Crystals of space group P2_1/m compared by band gaps

For 15 crystals of space group P2_1/m, the table gives band gaps as calculated with PBE in GPAW. All structures come from an earlier relaxation with PBEsol, a different method. The mean atomic mass needs no calculation of the crystal, since the formula fixes it.

| crystal | band gap (eV) | mean atomic mass (u) |
|---|---|---|
| Pb3TeSe2 | 0.38 | 151.19 |
| LiPdPt3 | 0.00 | 139.72 |
| Ta2Se3 | 0.00 | 119.76 |
| PdPt3Si4 | 0.00 | 100.50 |
| Ni6MoSn | 0.00 | 70.85 |
| Co2NiPd | 0.00 | 70.74 |
| Hf2GeN4 | 1.52 | 69.38 |
| Ti2NiPtSi2 | 0.00 | 67.61 |
| Si2GeSn | 0.18 | 61.88 |
| BaSeO3 | 3.78 | 52.86 |
| WMoO6 | 0.17 | 46.97 |
| BaHfAl2O6 | 2.34 | 46.58 |
| BaZrAl2O6 | 2.15 | 37.85 |
| BaTiAl2O6 | 1.71 | 33.52 |
| Si2GeN4 | 3.72 | 26.40 |

- Crystals with a higher mean atomic mass mostly have a smaller band gap, though not without exceptions.
- Against the trend, the band gap of Pb3TeSe2 (0.38 eV) is larger than that of Ti2NiPtSi2 (0.00 eV), even though the mean atomic mass of Pb3TeSe2 is higher, 151.19 u against 67.61 u.
- BaSeO3 and BaTiAl2O6 also go against the tendency. The mean atomic mass of BaSeO3 is higher, 52.86 u compared with 33.52 u, but the band gap of BaSeO3 is larger, 3.78 eV compared with 1.71 eV.
- Replacing one element by the next heavier member of its group, as in BaTiAl2O6 1.71 eV, BaZrAl2O6 2.15 eV, BaHfAl2O6 2.34 eV, raises the band gap at every step.
- A mean band gap of 2.50 eV belongs to the 4 crystals that contain barium. For the remaining crystals it is 0.54 eV.
- Co2NiPd and Hf2GeN4 have nearly the same mean atomic mass, 70.74 u and 69.38 u, yet clearly different values of band gap: 0.00 eV and 1.52 eV.